Results for crystals that contain boron: Poisson's ratio, elastic constant C12, elastic constant C13 and elastic constant C44

Below are calculated values for 10 crystals that contain boron. The table gives the Poisson's ratio, elastic constant C12, elastic constant C13 and elastic constant C44, computed with PBEsol in CP2K 2026.2.

```
crystal  structure  Poisson's ratio  C12 (GPa)  C13 (GPa)  C44 (GPa)
W2SiB        P-6m2            0.352        253        198      202.6
WB2         P6/mmm            0.293        153        273      154.1
MoB2        P6/mmm            0.274        138        244      161.4
NbB2        P6/mmm            0.211        123        195      230.5
TaSi2B        P3m1            0.318         96        140       67.2
TiB2        P6/mmm            0.119         69        107      273.4
AlBAsN         R3m            0.218         66         46       69.2
YB2         P6/mmm            0.144         48         85      170.9
GaBAsP         R3m            0.206         47         42       65.7
GaB2PN2      I-4m2            0.208         37        132      164.1
```

As a tendency, the Poisson's ratio is higher in crystals whose elastic constant C12 is higher. TiB2 and GaB2PN2 break the tendency. With 69 GPa, TiB2 has a higher elastic constant C12 than GaB2PN2, which has 37 GPa. Yet the Poisson's ratio of TiB2, 0.119, is lower than that of GaB2PN2, 0.208.